# Calculated outward shift of the neighbours, maximum shift of a host atom and defect formation energy of point defects in crystals that contain indium

The table below lists the outward shift of the neighbours, maximum shift of a host atom and defect formation energy of 11 point defects in crystals that contain indium. All values were calculated with PET-OMat-S using UPET 0.3.1.

| crystal | crystal structure | defect | mean outward shift of neighbours (Å) | max. shift of a host atom (Å) | defect formation energy (eV) |
|---|---|---|---|---|---|
| Al2GaIn3N6 | Cm | Al vacancy, cell of 35 atoms | 0.4 | 0.5 | 8.3 |
| Sc5InN6 | P-3m1 | N vacancy (site 1 of 3), cell of 47 atoms | 0.1 | 0.1 | 3.6 |
| ScAl2InN4 | P2/m | In-on-Al antisite (site 1 of 2), cell of 32 atoms | 0.1 | 0.1 | 3.6 |
| Al4InAs2P3 | R3m | Al-on-P antisite (next to 3 Al and 1 In), cell of 40 atoms | 0.1 | 0.2 | 3.3 |
| GaInAs2 | P3m1 | In-on-As antisite (next to 3 Ga and 1 In), cell of 36 atoms | 0.1 | 0.1 | 1.8 |
| GaIn5N6 | P3m1 | N vacancy (site 6 of 6), cell of 35 atoms | 0.1 | 0.3 | 1.6 |
| In4Sb2AsP | P-42m | In-on-As antisite, cell of 32 atoms | 0.1 | 0.2 | 1.5 |
| GaIn2SbAs2 | P3m1 | In-on-As antisite (site 3 of 4), cell of 48 atoms | 0.1 | 0.1 | 1.2 |
| In3Sb2As | P3m1 | Sb-on-In antisite (next to 4 Sb), cell of 24 atoms | 0.1 | 0.1 | 1.1 |
| In6SbAs2P3 | Cm | P-on-As antisite (site 2 of 2), cell of 24 atoms | -0.1 | 0.1 | 0.1 |
| AlGaIn2O6 | R3 | Ga-on-In antisite (site 1 of 2), cell of 40 atoms | -0.1 | 0.2 | -0.5 |

Crystals with a larger outward shift of the neighbours tend to have a higher defect formation energy as well.